### Calculated Fermi velocity and density of states near the Fermi level for crystals of three elements

The workflow computed Fermi velocity and density of states near the Fermi level for 8 crystals of three elements. It used PBE as the method and CP2K 2026.2 as the program. The results are collected in the following table. The calculations start from structures that had already been relaxed with PBEsol. The mean atomic mass is not a calculated result. It follows directly from the chemical formula.

| crystal | structure | mean atomic mass (u) | mean Fermi velocity (×10⁵ m/s) | DOS within 0.2 eV of the Fermi level (states/eV per atom) |
|---|---|---|---|---|
| Co2NiGe | Heusler | 62.3 | 2.6 | 1.1 |
| AgRhRu2 | P3m1 | 103.2 | 4.1 | 1.0 |
| Ni2SO | P3m1 | 41.4 | 2.8 | 1.0 |
| Ni2TeO | P3m1 | 65.2 | 3.2 | 0.9 |
| TiAl2Ag | I-4m2 | 52.4 | 3.8 | 0.8 |
| Nb2GaRh | Pmmm | 89.6 | 4.8 | 0.6 |
| Ir2SiGe | P4/mmm | 121.3 | 6.0 | 0.5 |
| Al2CoIr | P4/mmm | 76.3 | 5.0 | 0.2 |

In this table, a higher density of states near the Fermi level tends to go with a lower Fermi velocity. The tendency has exceptions. Compare AgRhRu2 with Ni2TeO. The density of states near the Fermi level is 1.0 states/eV per atom for AgRhRu2 and 0.9 states/eV per atom for Ni2TeO, so it is higher for AgRhRu2. The Fermi velocity is 4.1 ×10⁵ m/s for AgRhRu2 and 3.2 ×10⁵ m/s for Ni2TeO, which is higher for AgRhRu2.

Of the crystals in the table, 3 contain nickel. Their mean density of states near the Fermi level is 1.0 states/eV per atom. For the rest the mean is 0.6 states/eV per atom. The density of states near the Fermi level is highest for Co2NiGe (1.1 states/eV per atom) and lowest for Al2CoIr (0.2 states/eV per atom).